### Calculated effective electron mass, density and volume per atom for crystals that contain tungsten

What follows are calculated effective electron mass, density and volume per atom for 7 crystals that contain tungsten. I did the calculations in GPAW 26.7.0 at the PBE+D3(BJ) level.

```
crystal,electron mass (mₑ),density (g/cm³),volume per atom (Å³)
Ta2W2O11 (R-3m),0.70,6.3,15.81
W3TeS5 (Cm),0.50,8.3,18.63
W2Mo2Se7S (P3m1),0.66,8.2,19.42
WMoTe2Se2 (Pm),0.55,8.7,22.09
W3MoS8 (P-6m2),0.57,7.2,17.36
W2TeSe3 (P3m1),0.44,9.7,20.81
WMoS4 (P-6m2),0.55,6.5,17.33
```

The spread in density is set by W2TeSe3, at 9.7 g/cm³, and Ta2W2O11, at 6.3 g/cm³. As far as I can see, density and volume per atom tend to rise together here. W3TeS5 and W2Mo2Se7S don't fit the trend. Although W3TeS5 has the higher density (8.3 g/cm³ versus 8.2 g/cm³), its volume per atom is smaller: 18.63 Å³ against 19.42 Å³. If you take the mean atomic mass in u and divide by the volume per atom in Å³, then multiply by 1.6605, you get the density in g/cm³.